**Overview of the calculated Young's modulus and lattice parameter a of crystals of space group Pm-3m that contain sulfur**

The Young's modulus and lattice parameter a reported here for 10 crystals of space group Pm-3m that contain sulfur are calculated values. They were obtained with SIESTA 5.4.2, using PBEsol.

```
crystal  Young's modulus (GPa)  a (Å)
Pb4Te3S                  69.51  6.363
Li8Te3S                  50.20  6.304
Pb4TeS3                  79.42  6.096
Sr4SeS3                  82.32  6.047
Li8TeS3                  64.04  5.913
La4SeS3                 108.24  5.889
Cd3SnS4                  96.32  5.497
Zn3PbS4                 106.45  5.319
Mg3ZnS4                 137.70  5.166
Pt4SeS3                 107.85  5.054
```

The lattice parameters a and Young's moduli in the table are broadly anticorrelated: crystals with a larger lattice parameter a mostly show a lower Young's modulus. One deviation from the trend is found when Pb4TeS3 is compared with Li8TeS3: with a larger lattice parameter a (6.096 Å against 5.913 Å), Pb4TeS3 nevertheless has a Young's modulus that is higher (79.42 GPa against 64.04 GPa). Of the crystals listed, Mg3ZnS4 has the highest Young's modulus (137.70 GPa) and Li8Te3S the lowest Young's modulus (50.20 GPa). A mean Young's modulus of 65.79 GPa is obtained for the 4 crystals that contain tellurium, compared with 106.48 GPa for the rest. Comparable values of the lattice parameter a are obtained for Li8TeS3 and La4SeS3 (5.913 Å and 5.889 Å). Their Young's moduli, however, are clearly different: 64.04 GPa for Li8TeS3 and 108.24 GPa for La4SeS3.